### Comparing films that contain iron by surface energy and mean nearest-neighbour distance

Here we collect 13 films that contain iron and their surface energy and mean nearest-neighbour distance. Every value was calculated with EAM, using LAMMPS.

| crystal | crystal structure | film | surface energy (J/m²) | mean nearest-neighbour distance (Å) |
|---|---|---|---|---|
| Fe2CoPt(001) | Cmcm | 6.1 Å | 2.28 | 2.435 |
| FeNi(101) | P4/mmm | 8.2 Å | 1.54 | 2.486 |
| FeCoNiPt(110) | Pmm2 | 8.4 Å | 2.22 | 2.484 |
| Fe3Ni(111) | Cu3Au type | 6.0 Å | 1.62 | 2.446 |
| FeCo2(001) | I4/mmm | 10.6 Å | 2.00 | 2.484 |
| FeCoPd(110) | I4mm | 5.8 Å | 1.79 | 2.497 |
| TiFe2Mo(110) | P4/mmm | 8.3 Å | 1.98 | 2.579 |
| FeCoPt(100) | Imm2 | 6.6 Å | 2.68 | 2.514 |
| Fe3Ni2Pt(100) | C2/m | 15.3 Å | 2.14 | 2.494 |
| FeMo2(11-20) | CdI2 type | 10.9 Å | 2.00 | 2.605 |
| Fe4CoPt5(110) | P4/mmm | 7.6 Å | 2.65 | 2.573 |
| Fe2CoCu(110) | Pmmm | 6.2 Å | 1.50 | 2.491 |
| FeNi2Pd2Pt(100) | C2 | 4.3 Å | 1.78 | 2.525 |

Sorting by mean nearest-neighbour distance does not bring the surface energy into any recognisable order. Crystals that contain platinum (6 of them) have a mean surface energy of 2.29 J/m², compared with 1.78 J/m² for the others.